The table lists the maximum zone-centre phonon frequency without LO shift and minimum optical phonon frequency of 10 crystals that contain zirconium, which we calculate with PET-OMAD-S in UPET. We take the mean atomic mass from the formula, not from the calculations.

```json
[
  {"crystal": "ZrTiH2 (Pmmm)", "mean atomic mass (u)": 35.3, "max. phonon at Γ, no LO shift (cm⁻¹)": 1362.92, "min. optical phonon at Γ (cm⁻¹)": 162},
  {"crystal": "ZrTiSi2 (P2_1/m)", "mean atomic mass (u)": 48.8, "max. phonon at Γ, no LO shift (cm⁻¹)": 421.29, "min. optical phonon at Γ (cm⁻¹)": 160},
  {"crystal": "ZrRh3 (Cu3Au type)", "mean atomic mass (u)": 100.0, "max. phonon at Γ, no LO shift (cm⁻¹)": 217.05, "min. optical phonon at Γ (cm⁻¹)": 155},
  {"crystal": "ZrHfSi2 (Pmn2_1)", "mean atomic mass (u)": 81.5, "max. phonon at Γ, no LO shift (cm⁻¹)": 396.28, "min. optical phonon at Γ (cm⁻¹)": 112},
  {"crystal": "ZrHf2CN2 (P3m1)", "mean atomic mass (u)": 81.4, "max. phonon at Γ, no LO shift (cm⁻¹)": 624.36, "min. optical phonon at Γ (cm⁻¹)": 102},
  {"crystal": "ZrHfAl4C5 (R3m)", "mean atomic mass (u)": 39.8, "max. phonon at Γ, no LO shift (cm⁻¹)": 783.08, "min. optical phonon at Γ (cm⁻¹)": 99},
  {"crystal": "Zr2Nb2RuN5 (R3m)", "mean atomic mass (u)": 53.9, "max. phonon at Γ, no LO shift (cm⁻¹)": 625.68, "min. optical phonon at Γ (cm⁻¹)": 92},
  {"crystal": "Zr6Al5Ga (C2/m)", "mean atomic mass (u)": 62.7, "max. phonon at Γ, no LO shift (cm⁻¹)": 305.52, "min. optical phonon at Γ (cm⁻¹)": 61},
  {"crystal": "ZrSi5Ge3C3 (P3m1)", "mean atomic mass (u)": 40.5, "max. phonon at Γ, no LO shift (cm⁻¹)": 756.17, "min. optical phonon at Γ (cm⁻¹)": -33},
  {"crystal": "Zr2SiGeTe8 (Pmmm)", "mean atomic mass (u)": 108.7, "max. phonon at Γ, no LO shift (cm⁻¹)": 233.27, "min. optical phonon at Γ (cm⁻¹)": -56}
]
```

The maximum zone-centre phonon frequency without LO shift is highest for ZrTiH2, at 1362.92 cm⁻¹, and lowest for ZrRh3, at 217.05 cm⁻¹. In most cases, a higher mean atomic mass goes with a lower maximum zone-centre phonon frequency without LO shift. The tendency does not hold for ZrHfSi2 and Zr6Al5Ga. Although ZrHfSi2 has the higher mean atomic mass of the two, 81.5 u against 62.7 u, its maximum zone-centre phonon frequency without LO shift of 396.28 cm⁻¹ is higher than the 305.52 cm⁻¹ of Zr6Al5Ga. Negative values in the phonon table stand for imaginary frequencies. They tell us that this form of the structure is not stable.